**Crystals of three elements compared by minimum direct gap and maximum zone-centre phonon frequency without LO shift**

Using CP2K and PBEsol, the minimum direct gap and maximum zone-centre phonon frequency without LO shift were calculated for 12 crystals of three elements, as listed in the table below.

| crystal | structure | minimum direct gap (eV) | max. phonon at Γ, no LO shift (cm⁻¹) |
|---|---|---|---|
| HfGeO4 | Amm2 | 4.366 | 962.5 |
| Sr2I2O | Cmmm | 2.540 | 360.2 |
| AgPN2 | I-42d | 2.611 | 1039.5 |
| YInN2 | R-3m | 1.801 | 538.7 |
| TiSiO4 | F-43m | 4.281 | 1062.8 |
| LiInS2 | I4_1/amd | 1.484 | 307.4 |
| SnSiO4 | R-3m | 2.470 | 1165.6 |
| TiNiSn | half-Heusler | 1.174 | 246.5 |
| HfCoBi | half-Heusler | 1.582 | 218.0 |
| CdPbSe2 | P3m1 | 1.522 | 179.8 |
| LiInO2 | P6_3/mmc | 1.799 | 900.0 |
| CaLiP | P-62m | 1.250 | 401.5 |

A higher maximum zone-centre phonon frequency without LO shift tends to come with a larger minimum direct gap in this table. SnSiO4 does not fit this tendency. Its maximum zone-centre phonon frequency without LO shift is higher than that of HfGeO4 (1165.6 cm⁻¹ against 962.5 cm⁻¹), yet its minimum direct gap is smaller (2.470 eV against 4.366 eV). Averaged over the 5 crystals that contain oxygen, the maximum zone-centre phonon frequency without LO shift is 890.2 cm⁻¹. For the rest it is 418.8 cm⁻¹. SnSiO4 has the highest maximum zone-centre phonon frequency without LO shift in the table, at 1165.6 cm⁻¹, and CdPbSe2 the lowest, at 179.8 cm⁻¹.